Below are 8 crystals of space group Pm that contain carbon. Their density and lattice parameter b come from calculations with LDA, run in CP2K 2026.2. Keep in mind that the mean atomic mass is fixed by the formula. It is not an outcome of the calculations.

```
crystal	mean atomic mass (u)	density (g/cm³)	b (Å)
Si6GeC	32	3.083	3.589
ScNi6C2S2	44	6.019	3.490
Zr2CN	52	7.210	3.199
Si3SnPbC3	56	6.263	3.185
Si6GeSn2PbC6	47	5.512	3.182
Si7PbC8	31	4.792	3.118
Si5Ge3C4	34	4.313	2.933
Si3C3N8	17	3.411	2.679
```

For most crystals here, the mean atomic mass and the density change in the same direction. A higher mean atomic mass usually comes with a higher density. Si6GeC and Si7PbC8 go against this tendency. Si6GeC has the higher mean atomic mass of the two (32 u and 31 u), but its density of 3.083 g/cm³ is lower than that of Si7PbC8, which is 4.792 g/cm³. Although Si6GeC has the heavier atoms, it is the less dense crystal. This follows from the volume per atom, which is 17.04 Å³ for Si6GeC but only 10.83 Å³ for Si7PbC8. Dividing mass by volume, the extra room gives Si6GeC the lower density. Of all the crystals here, Zr2CN has the highest density, with 7.210 g/cm³. The lowest density is found for Si6GeC, with 3.083 g/cm³.